The table below covers 18 crystals of two elements. The density of states near the Fermi level and Fermi velocity in it were calculated with PBE, using FLEUR MaX-R8.1. Just so it's clear, the relaxation of the structures was done earlier, with PBEsol. The mean atomic mass is set by the formula alone, and the calculations don't enter into it.

| crystal | structure | mean atomic mass (u) | DOS within 0.2 eV of the Fermi level (states/eV per atom) | mean Fermi velocity (×10⁵ m/s) |
|---|---|---|---|---|
| SiC | rock salt | 20.0 | 0.14 | 4.6 |
| Fe2Pt | P-3m1 | 102.3 | 1.07 | 2.9 |
| HoBi | rock salt | 187.0 | 8.90 | 0.3 |
| Nb3Ag | Cmmm | 96.6 | 0.73 | 4.5 |
| YSi | Cmcm | 58.5 | 0.53 | 4.3 |
| ZrTi | P-3m1 | 69.5 | 1.03 | 2.5 |
| NbMo2 | Fmmm | 94.9 | 0.54 | 7.9 |
| LuHg | CsCl type | 187.8 | 0.70 | 5.2 |
| WP | I4_1md | 107.4 | 0.53 | 4.8 |
| VFe | CsCl type | 53.4 | 1.30 | 2.9 |
| ZnCu | Pmma | 64.5 | 0.25 | 11.6 |
| InCu | WC type | 89.2 | 0.31 | 10.1 |
| MgCd3 | Cu3Au type | 90.4 | 0.37 | 12.4 |
| ZrBr2 | fluorite | 83.7 | 1.99 | 1.6 |
| YSc2 | R-3m | 59.6 | 1.65 | 2.2 |
| VH | rock salt | 26.0 | 0.78 | 3.1 |
| FePt | I4_1/amd | 125.5 | 0.85 | 3.1 |
| ScRu | CsCl type | 73.0 | 0.87 | 5.4 |

The density of states near the Fermi level spans from 0.14 states/eV per atom for SiC up to 8.90 states/eV per atom for HoBi. A crystal with a higher density of states near the Fermi level here usually has a lower Fermi velocity, though it isn't a strict rule. If you compare ScRu with YSi, it goes against the trend. ScRu has the higher density of states near the Fermi level (0.87 states/eV per atom against 0.53 states/eV per atom), and still its Fermi velocity (5.4 ×10⁵ m/s) is higher than that of YSi (4.3 ×10⁵ m/s). There is another exception in NbMo2 and SiC. Of the two, NbMo2 has the higher density of states near the Fermi level, 0.54 states/eV per atom against 0.14 states/eV per atom, yet its Fermi velocity is higher than that of SiC: 7.9 ×10⁵ m/s compared with 4.6 ×10⁵ m/s.